Crystals of four elements: minimum direct gap and mean nearest-neighbour distance

We calculate the minimum direct gap and mean nearest-neighbour distance of 10 crystals of four elements with r2SCAN+D3(BJ)-ATM in the unnamed code, and the following table reports the results.

| crystal | minimum direct gap (eV) | mean nearest-neighbour distance (Å) |
|---|---|---|
| ZnHg2TeS2 (Imm2) | 0.21 | 2.4552 |
| AlGaIn4As6 (Cm) | 0.57 | 2.5089 |
| NbReMoS6 (Cm) | 1.13 | 2.3993 |
| BaCaTi2O6 (P4/mmm) | 2.48 | 2.0987 |
| RuC3Br2O3 (C2/m) | 2.63 | 1.5394 |
| NaLaZr2O6 (Fm-3m) | 3.13 | 2.2260 |
| CdMoTeO6 (P-42_1m) | 3.59 | 1.8611 |
| SiGeN2O (P2_1) | 4.56 | 1.6896 |
| Sr2CaHf3O9 (P4/mmm) | 4.57 | 2.2140 |
| Al2SiGeO7 (Cm) | 4.60 | 1.6942 |

The mean nearest-neighbour distance and the minimum direct gap largely run against each other: where the mean nearest-neighbour distance is larger, the minimum direct gap is usually smaller. Compare Sr2CaHf3O9 with RuC3Br2O3. The mean nearest-neighbour distance of Sr2CaHf3O9 is larger (2.2140 Å against 1.5394 Å), while its minimum direct gap is larger (4.57 eV against 2.63 eV). The 7 crystals that contain oxygen have a mean minimum direct gap of 3.65 eV, the others one of 0.64 eV.